### Mean nearest-neighbour distance, degree of spin polarisation near the Fermi level and net spin moment per atom in crystals that contain vanadium

I ran PBE+D3(BJ) calculations in VASP on 13 crystals that contain vanadium to get their mean nearest-neighbour distance, degree of spin polarisation near the Fermi level and net spin moment per atom. The table gives the results. The mean atomic mass is not a result of the calculations. It follows directly from the formula.

| crystal | structure | mean nearest-neighbour distance (Å) | mean atomic mass (u) | degree of spin polarisation (%) | net moment per atom (μB) |
|---|---|---|---|---|---|
| VBi2SbI2 | P-6m2 | 3.04 | 140.74 | 6.19 | 0.4 |
| V2Te2SeS | P3m1 | 2.54 | 78.02 | 35.15 | 0.3 |
| VSeS | P6_3mc | 2.38 | 53.99 | 33.65 | 0.3 |
| VAuO2 | R-3m | 2.15 | 69.98 | 75.24 | 0.3 |
| TiVCl6 | P-31m | 2.38 | 38.94 | 72.16 | 0.3 |
| VPd2Te4Se2 | P3m1 | 2.64 | 103.57 | 49.11 | 0.2 |
| VBiSe4 | P3m1 | 2.70 | 95.97 | 41.95 | 0.2 |
| ZrVO4 | P-3m1 | 2.04 | 34.36 | 100.00 | 0.2 |
| VPt2Te2Se4 | P-3m1 | 2.58 | 112.47 | 68.68 | 0.2 |
| TaVSe2S2 | P3m1 | 2.45 | 75.66 | 20.27 | 0.2 |
| VWO4 | P-6m2 | 2.00 | 49.80 | 61.16 | 0.1 |
| VMo2Se3S3 | P3m1 | 2.42 | 63.99 | 38.81 | 0.1 |
| VGaSe2S2 | Pm | 2.39 | 57.12 | 17.33 | 0.0 |

As a rule, a higher mean atomic mass goes with a larger mean nearest-neighbour distance in this table. VAuO2 does not fit this: its mean atomic mass is higher than that of VGaSe2S2 (69.98 u against 57.12 u), yet its mean nearest-neighbour distance is smaller (2.15 Å against 2.39 Å). In this set the mean nearest-neighbour distance is smallest for VWO4 (2.00 Å) and largest for VBi2SbI2 (3.04 Å).